**Table of degree of spin polarisation near the Fermi level, density and mean nearest-neighbour distance for crystals that contain titanium**

For 6 crystals that contain titanium I calculated the degree of spin polarisation near the Fermi level, density and mean nearest-neighbour distance with PBE, using the unnamed code, and collected the results below.

```
crystal             degree of spin polarisation (%)  density (g/cm³)  mean nearest-neighbour distance (Å)
ZrTi2PbO6 (P4/mmm)                               40             6.81                                2.085
Ca2TiRuO6 (P4/mmm)                               25             4.58                                2.087
Sr2TiRuO6 (P4/mmm)                               22             5.70                                2.120
TiRuPb2O6 (Pmm2)                                 21             8.64                                2.067
Ba2TiRuO6 (P4/mmm)                               18             6.65                                2.165
TiAgGe (P-62m)                                   17             7.41                                2.630
```

Of all the crystals here, TiAgGe has the lowest degree of spin polarisation near the Fermi level, 17 %, and ZrTi2PbO6 the highest, 40 %. There is a rough inverse trend. A higher degree of spin polarisation near the Fermi level usually comes with a smaller mean nearest-neighbour distance. This does not hold for Ca2TiRuO6 and TiRuPb2O6, though: the degree of spin polarisation near the Fermi level of Ca2TiRuO6 is higher (25 % compared with 21 %), yet its mean nearest-neighbour distance is larger than that of TiRuPb2O6 (2.087 Å compared with 2.067 Å). The series Ca2TiRuO6 25 %, Sr2TiRuO6 22 %, Ba2TiRuO6 18 % swaps one element for the next one down the group, and the degree of spin polarisation near the Fermi level drops every time.